**Crystals of three elements: formation energy, density and volume per atom**

Below are MACE-MPA-0 results for 9 crystals of three elements. The calculations were run in MACE 0.3.16 and give the formation energy, density and volume per atom of each crystal.

```
crystal            formation energy (eV/atom)  density (g/cm³)  volume per atom (Å³)
CaTiO3 (R3c)                           -3.290             3.85                  11.7
TiSiO4 (F-43m)                         -3.044             1.86                  20.9
Mg4ZnO5 (I4/m)                         -2.560             4.14                   9.7
Si3PbO8 (Cmmm)                         -2.163             6.08                   9.5
GeSnO4 (Cmmm)                          -1.759             6.35                  11.1
Nb4N2O (P-6m2)                         -0.826             7.61                  13.0
ThGa4Co (Cmcm)                         -0.506             8.83                  17.9
Zn2AlNi3 (P4/mmm)                      -0.389             7.63                  12.1
Mn6NiIr (P-6m2)                        -0.112            10.44                  11.5
```

The volume per atom of TiSiO4 is the largest in this set, at 20.9 Å³. At the other end, Si3PbO8 has a volume per atom of 9.5 Å³. Within this set, the volume per atom does not follow the formation energy in any evident way.